**Computed volume per atom and density for crystals that contain iridium**

For 14 crystals that contain iridium, the volume per atom and density were calculated with revPBE using SIESTA 5.4.2, and the results are given in the following table. The mean atomic mass given in the table was not a result of the calculations but followed from the chemical formula.

\begin{tabular}{lrrr}
\hline
crystal & mean atomic mass (u) & volume per atom (Å³) & density (g/cm³) \\
\hline
PdIr3 (Cu3Au type) & 170.8 & 14.782 & 19.183 \\
IrRu (CsCl type) & 146.6 & 14.916 & 16.325 \\
Pd3Ir (Cu3Au type) & 127.9 & 15.210 & 13.960 \\
BaIr2P2 (I4/mmm) & 116.7 & 20.516 & 9.449 \\
IrSe2 (rutile) & 116.7 & 21.981 & 8.818 \\
CuAgIrRu (P3m1) & 116.2 & 14.835 & 13.004 \\
NiIrSi (P6\_3/mmc) & 93.0 & 12.499 & 12.355 \\
Co9RhIr2 (P-62m) & 84.8 & 12.311 & 11.440 \\
Co9Rh2Ir (P-62m) & 77.4 & 12.246 & 10.491 \\
IrO2 (rutile) & 74.7 & 10.968 & 11.315 \\
Al2Ni2CuIr (P-4m2) & 71.2 & 15.639 & 7.558 \\
NiIrRuSi6 (Imm2) & 57.8 & 14.967 & 6.417 \\
TiIrO3 (R3c) & 57.6 & 11.137 & 8.590 \\
Al8Cu6IrRu (Cmmm) & 55.7 & 13.685 & 6.753 \\
\hline
\end{tabular}

A higher density was usually found in the crystals whose mean atomic mass was higher. Compared with Co9RhIr2, IrSe2 had a higher mean atomic mass, 116.7 u against 84.8 u, and yet a lower density, 8.818 g/cm³ against 11.440 g/cm³, contrary to the tendency. The heavier atoms of IrSe2 did not make it denser than Co9RhIr2, because its volume per atom of 21.981 Å³ exceeded the 12.311 Å³ of Co9RhIr2 by enough to outweigh the extra mass. No crystal in the table exceeded PdIr3 in density (19.183 g/cm³), and none fell below NiIrRuSi6 (6.417 g/cm³).